Density, mean nearest-neighbour distance and band gap of crystals of space group R3m

For 12 crystals of space group R3m I calculated the density, mean nearest-neighbour distance and band gap with LAK, running the calculations in VASP. The table lists the results. Note on the mean atomic mass: it is derived from the formula, not from the calculations.

```
crystal,density (g/cm³),mean atomic mass (u),mean nearest-neighbour distance (Å),band gap (eV)
Ga2O3,5.916,37.49,1.962,2.7
ZrHf4PC4,10.617,88.42,2.345,0.0
GaAlN2,4.646,31.18,1.912,3.5
MgAl2O4,3.574,20.32,1.867,5.7
YSc2Al2N5,4.590,30.28,2.190,0.9
MgSiAsP,2.877,39.57,2.355,0.0
HfTa2NbC4,12.120,85.17,2.256,0.0
GeSiC2,4.543,31.18,1.914,2.2
YSc2Ga2N5,5.614,38.83,2.233,1.4
Al3Ga2As2P3,3.503,46.32,2.411,2.0
HfZnP2,5.381,76.45,2.456,0.8
YSc2In2N5,6.180,47.85,2.321,1.8
```

Replacing one element by the next one down its group raises the band gap each time: YSc2Al2N5 0.9 eV, YSc2Ga2N5 1.4 eV, YSc2In2N5 1.8 eV. The band gap and the mean atomic mass tend to run against each other: where the band gap is larger, the mean atomic mass is mostly lower. Against this tendency, the mean atomic mass of Ga2O3 (37.49 u) is higher than that of YSc2Al2N5 (30.28 u), although Ga2O3 has a larger band gap (2.7 eV against 0.9 eV). The tendency likewise fails for Al3Ga2As2P3 against YSc2Ga2N5. The band gap is larger for Al3Ga2As2P3 (2.0 eV) than for YSc2Ga2N5 (1.4 eV), while the mean atomic mass is higher for Al3Ga2As2P3 (46.32 u) than for YSc2Ga2N5 (38.83 u). Averaged over the 3 crystals that contain hafnium, the band gap is 0.3 eV. For the rest it is 2.2 eV.